# Computed Fermi velocity and mean nearest-neighbour distance for crystals of two elements

The table lists the Fermi velocity and mean nearest-neighbour distance of 8 crystals of two elements, all calculated with PBE in Quantum ESPRESSO.

| crystal | mean Fermi velocity (×10⁵ m/s) | mean nearest-neighbour distance (Å) |
|---|---|---|
| AgMo (P4/nmm) | 3.88 | 2.706 |
| ScCu2 (I4/mmm) | 4.96 | 2.684 |
| CrN (WC type) | 3.32 | 2.019 |
| TcN (rock salt) | 4.04 | 2.151 |
| WMo3 (R-3m) | 7.40 | 2.743 |
| NiMo3 (Cu3Au type) | 5.21 | 2.736 |
| Ni3Sn (Fm-3m) | 4.56 | 2.571 |
| InSb (C2/m) | 10.24 | 3.292 |

In general, a larger mean nearest-neighbour distance goes with a higher Fermi velocity in this table. With a mean nearest-neighbour distance of 2.706 Å, AgMo exceeds Ni3Sn (2.571 Å) in this respect, yet the Fermi velocity of AgMo, 3.88 ×10⁵ m/s, is lower than that of Ni3Sn, 4.56 ×10⁵ m/s.